Crystals of space group I4/m: effective electron mass and mean nearest-neighbour distance

Calculated values of effective electron mass and mean nearest-neighbour distance for 12 crystals of space group I4/m follow. Method: PBE. Program: VASP.

| crystal | electron mass (mₑ) | mean nearest-neighbour distance (Å) |
|---|---|---|
| Sr2BiAsO6 | 0.452 | 2.075 |
| Sr2TiPbO6 | 0.385 | 2.125 |
| TiSnPb2O6 | 0.379 | 2.125 |
| Sr2TaGaO6 | 1.390 | 2.129 |
| Sr2ScSbO6 | 0.599 | 2.141 |
| La2SnPbO6 | 1.436 | 2.177 |
| HfSnPb2O6 | 0.319 | 2.202 |
| Sr2SnPbO6 | 0.266 | 2.203 |
| ZrHfPb2O6 | 0.309 | 2.209 |
| Li6I3N | 0.310 | 2.235 |
| YIn4N5 | 0.093 | 2.307 |
| Cs2ZnPbBr6 | 0.289 | 2.930 |

Effective electron mass and mean nearest-neighbour distance tend to run opposite ways: a larger effective electron mass mostly means a smaller mean nearest-neighbour distance. La2SnPbO6 is an exception: its effective electron mass is larger than that of Sr2TiPbO6 (1.436 mₑ against 0.385 mₑ), yet its mean nearest-neighbour distance is larger (2.177 Å against 2.125 Å). Likewise, the effective electron mass of Sr2ScSbO6 is larger than that of TiSnPb2O6 (0.599 mₑ against 0.379 mₑ), while its mean nearest-neighbour distance is larger (2.141 Å against 2.125 Å). The effective electron mass ranges from 0.093 mₑ for YIn4N5 to 1.436 mₑ for La2SnPbO6.